The table below lists the lattice parameter a and Young's modulus of 17 crystals of the CsCl type, calculated with SevenNet-0 in SevenNet.

| crystal | a (Å) | Young's modulus (GPa) |
|---|---|---|
| LaIn | 3.96 | 16 |
| LiGd | 3.75 | 42 |
| ScAg | 3.45 | 38 |
| ScAl | 3.38 | 39 |
| MgAu | 3.31 | 34 |
| HfRu | 3.25 | 78 |
| NbW | 3.24 | 113 |
| TaMo | 3.24 | 119 |
| MgPd | 3.19 | 56 |
| AlIr | 3.02 | 86 |
| MnZn | 3.01 | 58 |
| AlRu | 3.01 | 156 |
| AlRh | 3.00 | 146 |
| ZnCu | 2.96 | 40 |
| CoGe | 2.92 | 55 |
| AlCo | 2.85 | 199 |
| CrFe | 2.83 | 173 |

There is a broad tendency for the Young's modulus to move opposite to the lattice parameter a, so that a larger lattice parameter a mostly comes with a lower Young's modulus. Among the crystals that break the pattern are NbW and ZnCu, where a larger lattice parameter a for NbW (3.24 Å against 2.96 Å) goes with a higher Young's modulus (113 GPa against 40 GPa). The 5 crystals that contain aluminium have a mean Young's modulus of 125 GPa, while the remaining ones average 68 GPa. The highest Young's modulus in the set belongs to AlCo (199 GPa), and the lowest belongs to LaIn (16 GPa).